Listed here are 11 films that contain oxygen, each with its minimum direct gap, electron affinity and ionisation energy as calculated in GPAW at the HSE06@PBE level. These calculations start from structures that had already been relaxed with PBE.

| crystal | crystal structure | film | minimum direct gap (eV) | electron affinity (eV) | ionisation energy (eV) |
|---|---|---|---|---|---|
| LiAlO2(11-20) | R-3m | 7.1 Å | 4.9 | 2.11 | 7.0 |
| LaAl2BiO6(100) | I-42m | 10.7 Å | 3.9 | 3.17 | 7.0 |
| HgWTeO6(100) | P-42_1m | 8.0 Å | 3.8 | 4.85 | 8.6 |
| ZnBeO2(110) | I-42d | 6.1 Å | 4.6 | 3.31 | 7.7 |
| Nb2O5(100) | C2/m | 6.5 Å | 4.9 | 3.09 | 7.1 |
| Li2O(110) | antifluorite | 8.2 Å | 4.8 | 1.34 | 6.1 |
| ZrO2(100) | P4_2/mnm | 7.4 Å | 5.6 | 3.21 | 8.7 |
| KSeClO3(001) | – | 7 Å, Se at the surface | 2.4 | 4.08 | 6.4 |
| LaNbSi2O8(100) | I-4m2 | 3.5 Å | 3.4 | 4.49 | 7.9 |
| SnO2(0001) | P3_121 | 12.8 Å | 3.0 | 5.82 | 8.8 |
| TaNO(010) | P2_1/c | 10.1 Å | 1.7 | 2.26 | 4.0 |

- On the whole, the ionisation energy follows the electron affinity: where the electron affinity is larger, the ionisation energy tends to be higher too.
- One exception to this is KSeClO3(001), which has a larger electron affinity than Nb2O5(100) (4.08 eV against 3.09 eV), yet its ionisation energy of 6.4 eV is lower than the 7.1 eV of Nb2O5(100).
- Likewise, LaNbSi2O8(100) has a larger electron affinity than ZrO2(100), with 4.49 eV against 3.21 eV, and still its ionisation energy of 7.9 eV is lower than the 8.7 eV found for ZrO2(100).
- Of all the crystals in the table, SnO2(0001) has the highest ionisation energy at 8.8 eV, while TaNO(010) has the lowest at 4.0 eV.